### Project table of crystals of the CsCl type that contain tungsten with lattice parameters a

We ran PBE calculations in VASP 6.6.1 on 9 crystals of the CsCl type that contain tungsten and collected their lattice parameters a in the table below. We list the mean atomic mass for reference only, since it comes from the formula and not from the calculations.

| crystal | mean atomic mass (u) | a (Å) |
|---|---|---|
| TbW | 171 | 3.52 |
| WC | 98 | 2.73 |
| WSi | 106 | 3.07 |
| LiW | 95 | 2.99 |
| AuW | 190 | 3.23 |
| GaW | 127 | 3.13 |
| MgW | 104 | 3.24 |
| WP | 107 | 3.02 |
| WGe | 128 | 3.14 |

- The lattice parameter a ranges from 2.73 Å for WC up to 3.52 Å for TbW.
- Where the lattice parameter a is larger, the mean atomic mass is usually higher too.
- Take MgW (lattice parameter a 3.24 Å, mean atomic mass 104 u) and GaW (lattice parameter a 3.13 Å, mean atomic mass 127 u). The first has the larger lattice parameter a, but its mean atomic mass is lower, which goes against the trend.
- AuW and MgW have nearly the same lattice parameter a, 3.23 Å and 3.24 Å, but clearly different values of the mean atomic mass, 190 u and 104 u.
- Look at WC 2.73 Å, WSi 3.07 Å, WGe 3.14 Å. One element is swapped for the next one down its group each time, and the lattice parameter a increases at every step.